Table of ionisation energy and electron affinity for single layers

The table below lists the ionisation energy and electron affinity of 9 single layers, which I calculated with r2SCAN in VASP 6.6.1. The structures used here are those obtained from an earlier relaxation with PBEsol.

| crystal | ionisation energy (eV) | electron affinity (eV) |
|---|---|---|
| ZrHfO4 | 8.23 | 3.1 |
| WSe2 | 5.29 | 3.5 |
| WTe2 | 4.80 | 3.5 |
| NbSeSI2 | 5.39 | 3.8 |
| WS2 | 5.88 | 3.8 |
| InSe | 6.28 | 4.1 |
| ScSbTe2Se | 5.17 | 4.6 |
| TiBr3 | 5.19 | 5.0 |
| WMoS4 | 5.87 | 5.8 |

WMoS4 has the largest electron affinity in the table, at 5.8 eV, while the smallest electron affinity, 3.1 eV, belongs to ZrHfO4. The ionisation energies show no clear dependence on the electron affinities in this table.